# A table of substitution energy and change in volume per atom for point defects in crystals that contain sulfur

The 8 point defects in crystals that contain sulfur in the following table are characterised by their substitution energy and change in volume per atom, each value being the result of a calculation with MACE-MPA-0+D3(BJ) in MACE.

\begin{tabular}{lrrrr}
\hline
crystal & crystal structure & defect & substitution energy (eV) & change in volume (\%) \\
\hline
SnS2 & CdI2 type & Sb-doped, −2.4\% biaxial strain in the (0001) plane, cell of 27 atoms & 0.945 & 0.303 \\
Na2S & Pnma & Ca-doped, cell of 24 atoms & -0.726 & 1.124 \\
PtSnS4 & P3m1 & In-doped, cell of 36 atoms & 0.460 & -0.906 \\
SnSeS & P3m1 & As-doped, cell of 27 atoms & 1.471 & -0.746 \\
ZnCdSeS & P3m1 & Sb-doped, cell of 32 atoms & 2.012 & 0.733 \\
LiZnPS4 & I-4 & Si-doped, cell of 35 atoms & -0.802 & 1.029 \\
WMoSeS3 & P3m1 & Bi-doped, cell of 24 atoms & 5.321 & 4.032 \\
WSnSeS3 & P3m1 & Br-doped, cell of 24 atoms & 0.425 & 1.183 \\
\hline
\end{tabular}

In this table the substitution energy does not follow the change in volume per atom in any evident manner. Grouping the crystals shows a mean change in volume per atom of -0.041 % for the 4 that contain tin, set against 1.730 % for all the others.

All defects are taken to be neutral, with energies given for the exchange of atoms with the pure elements.